# Debye temperature and shear modulus of crystals that contain platinum

We tabulate the Debye temperature and shear modulus for 10 crystals that contain platinum. Every entry was calculated. The method is SevenNet-l3i5, and the program is SevenNet 0.13.0.

```
crystal      structure  elastic Debye temperature (K)  shear modulus (GPa)
PdPtTe2          P-3m1                            127                 11.5
PdPtTe4         P2_1/c                            146                 14.4
Fe9CoPt2          C2/m                            271                 36.5
Pd2PtRuSi4          Pm                            312                 45.3
MnPt            P4/mmm                            260                 50.0
Co2CuPt           P2/m                            329                 64.9
CuPtIrRu          P4mm                            283                 67.8
Fe3CoNi5Pt3       Pmm2                            340                 67.9
Mn3Co2Pt5         P2/m                            306                 73.2
Fe2CoPt           Pmmm                            387                 87.8
```

The highest shear modulus belongs to Fe2CoPt, with 87.8 GPa. The lowest belongs to PdPtTe2, with 11.5 GPa. Crystals with a higher Debye temperature mostly have a higher shear modulus as well. This is a tendency, not a strict rule. Pd2PtRuSi4 and CuPtIrRu go against this tendency. Pd2PtRuSi4 has the higher Debye temperature, 312 K against 283 K. Yet its shear modulus is lower, 45.3 GPa against 67.8 GPa. Another exception follows from Co2CuPt and Mn3Co2Pt5. For Co2CuPt, the Debye temperature is 329 K. For Mn3Co2Pt5, it is 306 K. So Co2CuPt has the higher Debye temperature. The shear modulus of Co2CuPt, however, is lower: 64.9 GPa against 73.2 GPa. The mean shear modulus is 23.7 GPa for the 3 crystals that contain palladium. It is 64.0 GPa for the others.